**Computed lattice parameter c, mean nearest-neighbour distance and lattice parameter b for crystals of space group Fmm2 that contain chlorine**

We calculated the lattice parameter c, mean nearest-neighbour distance and lattice parameter b of 6 crystals of space group Fmm2 that contain chlorine with SevenNet-0, using SevenNet 0.13.0, and collect the results here. Unlike the other columns, the mean atomic mass is taken from the formula rather than calculated.

<table>
<tr><th>crystal</th><th>c (Å)</th><th>mean nearest-neighbour distance (Å)</th><th>b (Å)</th><th>mean atomic mass (u)</th></tr>
<tr><td>Cd3Br3ClF2</td><td>11.44</td><td>2.4299</td><td>11.1455</td><td>72.27</td></tr>
<tr><td>K2ReI3Cl3</td><td>11.07</td><td>2.7966</td><td>11.1880</td><td>83.50</td></tr>
<tr><td>Rb2HfI3Cl3</td><td>11.59</td><td>2.9137</td><td>11.7389</td><td>92.94</td></tr>
<tr><td>K2Au2I3Cl3</td><td>11.86</td><td>2.6430</td><td>11.0345</td><td>95.92</td></tr>
<tr><td>Cs2HgPdI3Cl3</td><td>12.18</td><td>2.7693</td><td>11.8857</td><td>105.99</td></tr>
<tr><td>Cs2HgPdI5Cl</td><td>11.62</td><td>2.9101</td><td>12.0527</td><td>124.28</td></tr>
</table>

Of all the crystals listed, Cs2HgPdI3Cl3 has the largest lattice parameter c (12.18 Å) and K2ReI3Cl3 the smallest (11.07 Å). There is a tendency for the mean atomic mass and the lattice parameter c to rise together, so a higher mean atomic mass usually comes with a larger lattice parameter c. One exception is K2ReI3Cl3, with a mean atomic mass of 83.50 u and a lattice parameter c of 11.07 Å, compared with Cd3Br3ClF2, with a mean atomic mass of 72.27 u and a lattice parameter c of 11.44 Å. Its mean atomic mass is higher, but its lattice parameter c is smaller.